## Formation energy and density for crystals of two elements

18 crystals of two elements, formation energy and density. All values calculated with SG4 in VASP.

| crystal | formation energy (eV/atom) | density (g/cm³) |
|---|---|---|
| Os7Re (P-6m2) | −0.0491 | 22.582 |
| Al5Pd (I4/mcm) | −0.3052 | 4.011 |
| Al7Ag (Cmmm) | −0.0033 | 3.789 |
| AlPd (CsCl type) | −0.8864 | 7.864 |
| CuPd (CsCl type) | −0.1088 | 10.852 |
| Al7Ru (Cmmm) | −0.1693 | 4.004 |
| Al5Rh (I4/mcm) | −0.4189 | 4.044 |
| InSe (rock salt) | −0.4245 | 6.632 |
| OsRe7 (P-6m2) | −0.0305 | 21.445 |
| AlSb (Cmcm) | 0.0062 | 5.502 |
| InS (rock salt) | −0.3995 | 5.644 |
| CuAg7 (Fm-3m) | 0.0430 | 10.573 |
| V5Ir (Cmmm) | −0.3176 | 9.477 |
| Nb2W (I4/mmm) | −0.0364 | 12.172 |
| GaSb (rock salt) | 0.0083 | 6.958 |
| ZnTe (rock salt) | −0.1619 | 7.149 |
| GaP (rock salt) | −0.0821 | 5.133 |
| Rh2B (Pnnm) | −0.2659 | 10.228 |

Density: maximum 22.582 g/cm³ (Os7Re), minimum 3.789 g/cm³ (Al7Ag). The data show no clear dependence of formation energy on density. Crystals that contain aluminium (6 of them) average 4.869 g/cm³ in density. The remaining crystals average 10.737 g/cm³.